**Computed elastic constant C12, longitudinal speed of sound, elastic constant C11 and Young's modulus for crystals that contain nitrogen**

Below are the elastic constant C12, longitudinal speed of sound, elastic constant C11 and Young's modulus of 15 crystals that contain nitrogen. All values were calculated with MACE-MPA-0 in MACE.

| crystal | structure | C12 (GPa) | longitudinal speed of sound (km/s) | C11 (GPa) | Young's modulus (GPa) |
|---|---|---|---|---|---|
| MoN | NiAs type | 355 | 7.034 | 471 | 171 |
| CrMo3N4 | P-3m1 | 280 | 8.844 | 638 | 498 |
| MoSiN2 | R-3m | 221 | 8.265 | 542 | 316 |
| Hf3Nb2SiN6 | P-3m1 | 181 | 5.957 | 333 | 248 |
| HfTi2CN2 | I4/mmm | 170 | 7.891 | 512 | 445 |
| Zr4HfCN4 | R-3m | 160 | 7.455 | 453 | 374 |
| HfTi2CN2 | P3m1 | 158 | 7.846 | 505 | 432 |
| AlIn2N3 | P-3m1 | 150 | 6.786 | 333 | 261 |
| AlGa2N3 | P3m1 | 93 | 7.622 | 329 | 250 |
| Sc2AlInN4 | P-4m2 | 90 | 6.790 | 246 | 126 |
| MgGePN | P3m1 | 73 | 6.702 | 171 | 112 |
| Li2PbAsN | P4/mmm | 58 | 3.884 | 111 | 71 |
| Ga6Sb2P3N | P3m1 | 56 | 4.281 | 79 | 54 |
| Sc2AlGa3P5N | P31m | 56 | 5.104 | 83 | 41 |
| In3SbN2 | I-4m2 | 55 | 3.542 | 87 | 28 |

Of all entries, the elastic constant C12 was highest for MoN (355 GPa) and lowest for In3SbN2 (55 GPa). As a tendency, crystals with a higher elastic constant C12 also showed a higher elastic constant C11. Hf3Nb2SiN6 and HfTi2CN2 (P3m1) went against this. Hf3Nb2SiN6 had the higher elastic constant C12, 181 GPa against 158 GPa, but its elastic constant C11, 333 GPa, was lower than the 505 GPa of HfTi2CN2 (P3m1). Another pair that did not follow the tendency was MoN and MoSiN2. MoN had the higher elastic constant C12 (355 GPa versus 221 GPa), but its elastic constant C11 was lower, at 471 GPa against 542 GPa. Taken as a group, the 3 crystals that contain molybdenum averaged 285 GPa in elastic constant C12, the remaining ones 108 GPa.